The table lists lattice parameter c, effective electron mass and effective hole mass for 6 crystals of space group Pna2_1, calculated with LDA in SIESTA.

| crystal | c (Å) | electron mass (mₑ) | hole mass (mₑ) |
|---|---|---|---|
| LiInSe2 | 6.754 | 0.21 | 0.5 |
| MgSiAs2 | 6.554 | 0.38 | 0.3 |
| LiGaSe2 | 6.499 | 0.24 | 0.5 |
| LiAlSe2 | 6.460 | 0.24 | 0.6 |
| ZnGeN2 | 5.159 | 0.19 | 0.5 |
| ZnSiN2 | 4.975 | 0.35 | 1.2 |

A larger lattice parameter c mostly goes with a smaller effective hole mass in this table. Compared with MgSiAs2, LiInSe2 has a larger lattice parameter c (6.754 Å against 6.554 Å) but a larger effective hole mass (0.5 mₑ against 0.3 mₑ), contrary to the tendency. Mean lattice parameter c: 6.571 Å for the 3 crystals that contain selenium, 5.563 Å for the remaining ones.